Calculated band gaps of crystals that contain oxygen

For 12 crystals that contain oxygen I ran G0W0@PBEsol calculations in VASP 6.6.1. The table shows the resulting band gaps. The crystal structures come from a prior PBEsol relaxation. The mean atomic mass column comes straight from the chemical formula, not from the calculations.

| crystal | structure | mean atomic mass (u) | band gap (eV) |
|---|---|---|---|
| SrZrSeO2 | P4/mmm | 58.0 | 2.9 |
| ZrHfTi2O8 | Cmm2 | 41.1 | 3.9 |
| KLaTi2O6 | Fm-3m | 37.0 | 3.3 |
| ZrHfO4 | I4_1/a | 55.6 | 6.0 |
| KLaTi2O6 | P4/mmm | 37.0 | 3.4 |
| Si2CO6 | C2 | 18.2 | 9.2 |
| ScAgO2 | I4_1/amd | 46.2 | 1.1 |
| BaSrMgTeO6 | F-43m | 47.3 | 4.5 |
| GaInO3 | R3c | 46.5 | 3.1 |
| ScTaO4 | Pc | 48.3 | 4.5 |
| K2TaNbO6 | Fm-3m | 44.8 | 2.8 |
| ZrHfO4 | Pc | 55.6 | 5.7 |

For these entries the mean atomic mass and the band gap look unrelated, at least without a clear trend one way or the other. I get the largest band gap for Si2CO6, 9.2 eV, and the smallest band gap for ScAgO2, 1.1 eV.